**Mean nearest-neighbour distance, lattice parameter c and c-axis product of resistivity and mean free path: calculated values for crystals of the CdI2 type**

For 10 crystals of the CdI2 type, the mean nearest-neighbour distance, lattice parameter c and c-axis product of resistivity and mean free path were calculated with PBE in VASP 6.6.1. The results are listed in the table below.

```
crystal  mean nearest-neighbour distance (Å)   c (Å)  c-axis product of resistivity and mean free path (×10⁻¹⁶ Ω m²)
CaSi2                                 2.6142  4.9370                                                          53.838
RhTe2                                 2.6673  5.4889                                                          21.671
Nb2C                                  2.1968  4.9856                                                          20.909
Pt2O                                  2.3425  3.9154                                                          87.195
Al2Cu                                 2.5777  6.2566                                                          14.997
LiSi2                                 2.5083  4.4070                                                          15.410
AgW2                                  2.6558  2.6558                                                           8.015
Ga2Cu                                 2.5822  6.0707                                                          13.524
Sn2O                                  2.5149  6.4435                                                          12.260
Ag2O                                  2.3380  4.9796                                                          11.096
```

The table shows no clear relation between mean nearest-neighbour distance and c-axis product of resistivity and mean free path. Similar mean nearest-neighbour distances do not imply similar c-axis products of resistivity and mean free path. Pt2O has a mean nearest-neighbour distance of 2.3425 Å and Ag2O one of 2.3380 Å, yet their c-axis products of resistivity and mean free path are 87.195 ×10⁻¹⁶ Ω m² and 11.096 ×10⁻¹⁶ Ω m². No crystal in the table exceeds the mean nearest-neighbour distance of RhTe2, which is 2.6673 Å, and none falls below that of Nb2C, which is 2.1968 Å.